Results for crystals that contain oxygen: density, volume per atom and band gap

For 9 crystals that contain oxygen, the density, volume per atom and band gap were computed with SIESTA 5.4.2 using LDA. The values are collected in the table below. Only the mean atomic mass is independent of the calculations. It is obtained from the formula of each crystal. Volumes from LDA tend to be slightly smaller than measured ones, which makes the densities slightly too high.

```json
[
  {"crystal": "NaAlO2 (R-3m)", "density (g/cm³)": 3.7, "volume per atom (Å³)": 9.1, "mean atomic mass (u)": 20.49, "band gap (eV)": 5.29},
  {"crystal": "MgGeO2 (Amm2)", "density (g/cm³)": 4.7, "volume per atom (Å³)": 11.4, "mean atomic mass (u)": 32.23, "band gap (eV)": 0.99},
  {"crystal": "TiCuO2 (R-3m)", "density (g/cm³)": 5.6, "volume per atom (Å³)": 10.6, "mean atomic mass (u)": 35.85, "band gap (eV)": 0.00},
  {"crystal": "Mg2HfO4 (Imma)", "density (g/cm³)": 6.0, "volume per atom (Å³)": 11.4, "mean atomic mass (u)": 41.59, "band gap (eV)": 4.28},
  {"crystal": "Ba2LiBrO6 (Fm-3m)", "density (g/cm³)": 6.1, "volume per atom (Å³)": 12.5, "mean atomic mass (u)": 45.75, "band gap (eV)": 0.23},
  {"crystal": "SiGeSn2O8 (Immm)", "density (g/cm³)": 6.3, "volume per atom (Å³)": 10.3, "mean atomic mass (u)": 38.84, "band gap (eV)": 1.23},
  {"crystal": "BaCu2O2 (I4_1/amd)", "density (g/cm³)": 6.3, "volume per atom (Å³)": 15.6, "mean atomic mass (u)": 59.28, "band gap (eV)": 1.35},
  {"crystal": "Sr2ScTaO6 (P4/mmm)", "density (g/cm³)": 6.5, "volume per atom (Å³)": 12.8, "mean atomic mass (u)": 49.71, "band gap (eV)": 1.17},
  {"crystal": "SnO2 (CdI2 type)", "density (g/cm³)": 6.5, "volume per atom (Å³)": 12.9, "mean atomic mass (u)": 50.24, "band gap (eV)": 1.49}
]
```

The largest volume per atom in the table, 15.6 Å³, belongs to BaCu2O2, whereas NaAlO2 has the smallest, 9.1 Å³. Where the mean atomic mass is higher, the volume per atom is usually larger too. Counter to this trend, the mean atomic mass of SiGeSn2O8 (38.84 u) is higher than that of MgGeO2 (32.23 u), and yet the volume per atom of SiGeSn2O8 (10.3 Å³) is smaller than that of MgGeO2 (11.4 Å³).